Overview of electron affinity, minimum direct gap and ionisation energy in films with (110) faces that contain tin

Below are the electron affinity, minimum direct gap and ionisation energy of 20 films with (110) faces that contain tin. Every value was computed with PBEsol using GPAW 26.7.0.

```
crystal,crystal structure,film,electron affinity (eV),minimum direct gap (eV),ionisation energy (eV)
GeSnSeS(110),Pmc2_1,8.8 Å,4.00,1.04,4.9
SnC(110),zinc blende,"10.7 Å, H-capped",2.80,1.66,4.5
Hf3Sn3Se2S10(110),–,"8 Å, Se at the surface",5.32,0.73,6.0
Ge2SnPb3Te6(110),–,"10 Å, Ge at the surface",4.21,0.44,4.6
Mg2Sn(110),antifluorite,9.5 Å,3.48,0.29,3.8
SnSe2(110),I-42d,8.2 Å,4.81,1.13,5.9
Sn(110),Ia-3,"5.6 Å, H-capped",3.82,1.03,4.8
SnSeS(110),–,"8 Å, S at the surface",5.14,0.69,5.8
Sn3Se3S2O(110),–,"8 Å, O at the surface",5.24,0.63,5.8
SnPbTe2(110),–,"10 Å, Sn at the surface",3.87,0.23,4.1
GeSn(110),zinc blende,"4.3 Å, H-capped",3.39,1.83,4.9
Sn7Se5S2(110),C2/m,8.1 Å,4.16,0.84,4.8
TiSnSe4(110),Imma,5.2 Å,5.16,0.61,5.6
PbSnS2(110),P4/mmm,11.7 Å,3.32,0.93,4.3
MoSnO4(110),I4_1md,4.7 Å,3.93,2.85,6.7
GeSnO4(110),I4_1md,4.6 Å,6.11,2.11,8.2
ZnSnAs2(110),I-42d,4.1 Å,4.27,1.22,5.1
HfSnS4(110),Imma,10.3 Å,5.09,1.14,6.2
Ca3SnH2(110),Cmcm,20.7 Å,2.74,0.21,2.9
TiNiSn(110),half-Heusler,4.1 Å,4.18,0.40,4.4
```

Of all the entries, GeSnO4(110) comes out with the largest electron affinity (6.11 eV) and Ca3SnH2(110) with the smallest electron affinity (2.74 eV). Crystals with a larger electron affinity mostly show a higher ionisation energy as well, with some exceptions. One exception is TiSnSe4(110) against MoSnO4(110): TiSnSe4(110) has the larger electron affinity (5.16 eV against 3.93 eV), yet its ionisation energy is lower, at 5.6 eV compared with 6.7 eV.